### Computed values of c-axis Drude plasma energy and formation energy in crystals of two elements

The workflow computed c-axis Drude plasma energy and formation energy for 13 crystals of two elements. It used PBEsol as the method and the unnamed code as the program. The results are collected in the following table.

| crystal | structure | c-axis Drude plasma energy (eV) | formation energy (eV/atom) |
|---|---|---|---|
| Si5Sn | R32 | 10.595 | 0.3490 |
| CdSi2 | CdI2 type | 6.769 | 0.2443 |
| NiRu5 | P-6m2 | 5.983 | 0.0495 |
| Pt3Re | I4/mmm | 4.114 | −0.0652 |
| AlB2 | P6/mmm | 10.264 | −0.0707 |
| Nb2Mo | P-3m1 | 8.120 | −0.0757 |
| CuPt | WC type | 5.214 | −0.1256 |
| NiTe | NiAs type | 6.729 | −0.2227 |
| Pt4Mo | I4/m | 4.049 | −0.2883 |
| In2Rh | I4/mcm | 5.135 | −0.3474 |
| Ti3Pd2 | I4/mmm | 2.780 | −0.4142 |
| CaSi2 | R-3m | 2.920 | −0.4170 |
| Sc2Si | P6_3/mmc | 4.939 | −0.6338 |

Crystals with a higher formation energy mostly have a higher c-axis Drude plasma energy as well. The tendency does not hold for every pair. For Pt3Re, the formation energy is higher than for NiTe (−0.0652 eV/atom and −0.2227 eV/atom), but the c-axis Drude plasma energy is lower (4.114 eV and 6.729 eV). For Si5Sn, the formation energy is 0.3490 eV/atom. No other crystal in the table reaches this value. At the other end, Sc2Si has the lowest formation energy, −0.6338 eV/atom.